In this section I turn to 6 crystals of space group I4/mmm. Their maximum atomic spin moment and formation energy, as listed below, come from calculations with LDA that I carried out in Quantum ESPRESSO. The mean atomic mass in the table is not a result of the calculations. It follows directly from the chemical formula.

| crystal | mean atomic mass (u) | max. spin moment of an atom (μB) | formation energy (eV/atom) |
|---|---|---|---|
| Ca3Fe2O6 | 30 | 2.2 | -2.5417 |
| Sr4ZrTiMn2O12 | 40 | 2.3 | -3.0958 |
| Ba2GaFeO4F2 | 50 | 3.2 | -2.6770 |
| Ba3Fe2O6 | 56 | 3.1 | -2.3809 |
| Fe2Ni | 57 | 2.3 | 0.0072 |
| Ni2Pt | 104 | 0.7 | -0.0191 |

The highest formation energy in the table belongs to Fe2Ni and the lowest to Sr4ZrTiMn2O12. There is a tendency, though not a strict one, for the mean atomic mass to increase with the formation energy. Consider Ca3Fe2O6 and Sr4ZrTiMn2O12. The formation energy is -2.5417 eV/atom for Ca3Fe2O6 and -3.0958 eV/atom for Sr4ZrTiMn2O12, so Ca3Fe2O6 has the higher formation energy. Its mean atomic mass, however, is lower: 30 u, as against 40 u.